### Exercise: comparing Fermi velocities across crystals of space group P-6m2

Using SCAN as implemented in VASP, the Fermi velocities were calculated for 16 crystals of space group P-6m2. The results are shown below. The atomic positions and cell shapes come from an earlier relaxation with PBE. Keep in mind that the mean atomic mass needs no calculation of this kind, since the formula alone fixes it.

| crystal | mean atomic mass (u) | mean Fermi velocity (×10⁵ m/s) |
|---|---|---|
| TiWC2 | 64 | 6.3 |
| TaVC2 | 64 | 4.7 |
| CrWN2 | 66 | 2.4 |
| TiCo2Ag | 68 | 3.1 |
| Cu2TeSe | 83 | 6.3 |
| FeNi3 | 58 | 3.9 |
| GaIr2Sb | 144 | 7.8 |
| ZnGeN2 | 42 | 3.0 |
| ZrNbN2 | 53 | 4.2 |
| SrInP | 78 | 5.6 |
| TaWC2 | 97 | 6.8 |
| TiTaC2 | 63 | 6.2 |
| Co2CuAg | 72 | 5.4 |
| NbVC2 | 42 | 3.4 |
| VWN2 | 66 | 4.5 |
| SrPbP | 109 | 7.4 |

Crystals with a higher Fermi velocity mostly have a higher mean atomic mass as well. Check ZrNbN2 and CrWN2 for yourself. ZrNbN2 has the higher Fermi velocity (4.2 ×10⁵ m/s, against 2.4 ×10⁵ m/s for CrWN2), yet its mean atomic mass (53 u) is lower than that of CrWN2 (66 u).

The trend also fails for TiTaC2 and TiCo2Ag: TiTaC2 has the higher Fermi velocity of the two (6.2 ×10⁵ m/s against 3.1 ×10⁵ m/s), but its mean atomic mass is lower, 63 u compared with 68 u for TiCo2Ag. The highest Fermi velocity in the table is that of GaIr2Sb, at 7.8 ×10⁵ m/s. At the other end stands CrWN2, with 2.4 ×10⁵ m/s. If we separate the 4 crystals that contain nitrogen from the rest, the mean Fermi velocity is 3.5 ×10⁵ m/s for the first group and 5.6 ×10⁵ m/s for the second.